# Formation energy, Debye temperature, elastic constant C13 and elastic constant C44 of crystals of space group R3

This entry collects formation energy, Debye temperature, elastic constant C13 and elastic constant C44 of 9 crystals of space group R3. We calculated everything with MACE-MPA-0, using MACE 0.3.16.

| crystal | formation energy (eV/atom) | elastic Debye temperature (K) | C13 (GPa) | C44 (GPa) |
|---|---|---|---|---|
| GaIn6As7 | −0.26 | 220 | 32 | 18.78 |
| ZnCdGeSnO6 | −1.61 | 379 | 40 | 24.81 |
| MgBe4Au3 | −0.10 | 234 | 102 | 29.61 |
| Y2ScGaO6 | −3.18 | 502 | 102 | 59.86 |
| YScIn2O6 | −2.68 | 461 | 102 | 61.25 |
| AlIn3O6 | −2.04 | 496 | 101 | 71.91 |
| Co3PtSi4 | −0.52 | 447 | 167 | 74.37 |
| AlGa5N6 | −0.69 | 630 | 60 | 84.76 |
| Li2TaAsO6 | −2.23 | 649 | 96 | 127.48 |

Roughly speaking, Debye temperature runs against formation energy: a higher formation energy mostly goes with a lower Debye temperature. AlGa5N6 and YScIn2O6 don't fit this. The formation energy of AlGa5N6 is higher (−0.69 eV/atom vs. −2.68 eV/atom), but its Debye temperature of 630 K is higher than the 461 K of YScIn2O6.